Here we collect 14 films that contain zinc and their electron affinity and band gap. Every value was calculated with PBEsol, using Quantum ESPRESSO 7.5.

```
crystal	crystal structure	film	electron affinity (eV)	band gap (eV)
ZnSiN2(11-20)	R-3m	5.6 Å	4.23	1.14
Mg2ZnSnO4(110)	I4mm	4.3 Å	2.76	2.07
Mg3ZnO4(11-20)	R-3m	4.5 Å	3.65	0.68
ZnCdSeS(11-20)	R3m	6.1 Å	3.98	1.81
SrZnNF(100)	P4/nmm	5.5 Å	2.80	0.76
ZnHgS2(11-20)	P3m1	3.9 Å	3.89	2.19
ZnBeTeS(010)	Cm	5.8 Å	4.16	1.58
ZnSe(110)	zinc blende	12.0 Å	3.97	1.70
MgZnHgTe3(100)	Imm2	8.9 Å	3.93	1.31
Zn3CdHgSe5(100)	Imm2	8.2 Å	4.28	1.16
BaZnAsF(100)	P4/nmm	6.3 Å	2.88	0.62
Zn4HgS5(11-20)	R3m	7.7 Å	4.14	1.81
ZnBe3O4(110)	Amm2	6.4 Å	3.57	2.52
ZnCl2(010)	Pna2_1	11.7 Å	3.95	3.59
```

The electron affinity ranges from 2.76 eV for Mg2ZnSnO4(110) up to 4.28 eV for Zn3CdHgSe5(100). The electron affinity and the band gap show no obvious trend against each other in this set.

Looking at the 3 crystals that contain oxygen, their electron affinity averages 3.33 eV. The other crystals average 3.84 eV. ZnSe(110) and ZnCl2(010) are a good example that a similar electron affinity does not mean a similar band gap: 3.97 eV and 3.95 eV, but 1.70 eV and 3.59 eV.